Calculated Fermi velocity and density of states near the Fermi level of crystals of space group I4/mmm

This table holds calculated Fermi velocity and density of states near the Fermi level for 9 crystals of space group I4/mmm. The method is LDA, and the program is CP2K 2026.2. Before these calculations, each structure was relaxed with r2SCAN.

```
crystal  mean Fermi velocity (×10⁵ m/s)  DOS within 0.2 eV of the Fermi level (states/eV per atom)
Zr3Sn                               3.1                                                        1.1
V2In                                3.4                                                        0.7
Mn2Al                               2.1                                                        1.0
YC2                                 9.4                                                        0.3
In                                 14.7                                                        0.4
MgZr3                               2.5                                                        0.8
Zr3Ag                               2.9                                                        1.2
Zr2Cu                               4.0                                                        0.6
Cr2Al                               2.7                                                        0.9
```

The Fermi velocity is mostly lower where the density of states near the Fermi level is higher. Zr3Sn and MgZr3 break the pattern. The density of states near the Fermi level of Zr3Sn is higher (1.1 states/eV per atom against 0.8 states/eV per atom), but its Fermi velocity is higher (3.1 ×10⁵ m/s against 2.5 ×10⁵ m/s). Zr3Ag and Mn2Al are another exception. Zr3Ag has the higher density of states near the Fermi level (1.2 states/eV per atom against 1.0 states/eV per atom), yet its Fermi velocity is higher than that of Mn2Al (2.9 ×10⁵ m/s against 2.1 ×10⁵ m/s). Fermi velocity ranges from 2.1 ×10⁵ m/s for Mn2Al to 14.7 ×10⁵ m/s for In.